**Mean nearest-neighbour distance, density of states near the Fermi level and density of crystals of three elements**

The table below lists the mean nearest-neighbour distance, density of states near the Fermi level and density of 12 crystals of three elements. I calculated all values with PBE+D3(BJ) in VASP.

| crystal | structure | mean nearest-neighbour distance (Å) | DOS within 0.2 eV of the Fermi level (states/eV per atom) | density (g/cm³) |
|---|---|---|---|---|
| P2CO5 | Imm2 | 1.50 | 0.2 | 2.7 |
| ScBP2 | P-3m1 | 2.16 | 0.5 | 3.5 |
| InBP2 | P-3m1 | 2.17 | 0.2 | 4.4 |
| AlAgSi | P4/nmm | 2.51 | 0.3 | 5.4 |
| NbPBr | P3m1 | 2.54 | 0.9 | 5.6 |
| Nb2CS2 | P-3m1 | 2.33 | 0.3 | 5.6 |
| Hf2MoS6 | C2/m | 2.48 | 0.5 | 6.0 |
| TiTeSe | P3m1 | 2.61 | 0.4 | 6.1 |
| Li2AuSb | F-43m | 2.80 | 0.1 | 8.2 |
| TaPtSe4 | C2/m | 2.56 | 0.6 | 8.8 |
| NbPt2Te6 | C2/m | 2.72 | 0.7 | 9.1 |
| ReTeS | P-3m1 | 2.50 | 0.7 | 9.6 |

No crystal in the table has a mean nearest-neighbour distance above that of Li2AuSb (2.80 Å) or below that of P2CO5 (1.50 Å). A larger mean nearest-neighbour distance tends to come with a higher density here, although the pattern is not strict. Among the exceptions I count TiTeSe and ReTeS. Here the crystal with the larger mean nearest-neighbour distance, TiTeSe (2.61 Å against 2.50 Å), has the lower density (6.1 g/cm³ against 9.6 g/cm³). Another pair that breaks the pattern is AlAgSi and Hf2MoS6. Of the two, AlAgSi has the larger mean nearest-neighbour distance (2.51 Å against 2.48 Å), but its density of 5.4 g/cm³ is lower than the 6.0 g/cm³ found for Hf2MoS6. Compare AlAgSi and TaPtSe4: almost equal in mean nearest-neighbour distance, at 2.51 Å and 2.56 Å, yet far apart in density, at 5.4 g/cm³ and 8.8 g/cm³.